The table lists 6 crystals that contain bromine together with their shear modulus, effective hole mass and mean nearest-neighbour distance, as calculated with rVV10 in the unnamed plane-wave code.

```
crystal      structure  shear modulus (GPa)  hole mass (mₑ)  mean nearest-neighbour distance (Å)
Pb3I5Br           P3m1                  7.2             0.8                                 3.24
Sn3I5Br           P3m1                  7.3             0.8                                 3.19
ThCaBr6           Pmma                 11.3             1.0                                 3.01
ThCa2HfBr12       Pmm2                 11.8             1.0                                 2.91
MgGe2Br6         P-3m1                  9.9             1.8                                 2.81
C5Br4           P2_1/c                  4.6             1.5                                 1.63
```

The shear modulus is highest for ThCa2HfBr12 and lowest for C5Br4, with values of 11.8 GPa and 4.6 GPa. Knowing the shear modulus of a crystal in this table tells us little about its effective hole mass.